Below are minimum direct gap, formation energy and mean nearest-neighbour distance for 10 crystals that contain germanium. The values were computed with PBE+D3(BJ), using VASP 6.6.1.

```
crystal,structure,minimum direct gap (eV),formation energy (eV/atom),mean nearest-neighbour distance (Å)
SiGeF8,C2/m,4.47,-2.602,1.724
ZrGe2SnO8,Pmm2,0.88,-1.930,1.941
GeO2,P3_221,3.05,-1.587,1.785
GeSn3O8,P2/m,1.89,-1.533,2.037
K2GeBr6,P4/mnc,0.90,-1.319,2.713
BeGeS3,R3m,1.13,-0.547,2.241
Zn2GeP2Cl2,C2,0.48,-0.294,2.315
GeSbSe,Pnna,0.84,-0.092,2.488
Ge3N4,I-43d,1.58,-0.039,1.871
GeC,P6_3/mmc,1.29,0.847,1.862
```

Minimum direct gap and mean nearest-neighbour distance tend to move in opposite directions: where minimum direct gap is larger, mean nearest-neighbour distance is mostly smaller. One exception: GeSn3O8, with minimum direct gap 1.89 eV, has a mean nearest-neighbour distance of 2.037 Å, while GeC, with minimum direct gap 1.29 eV, has 1.862 Å. So GeSn3O8 has the larger minimum direct gap but its mean nearest-neighbour distance is larger. Of the crystals listed, SiGeF8 has the largest minimum direct gap and Zn2GeP2Cl2 the smallest.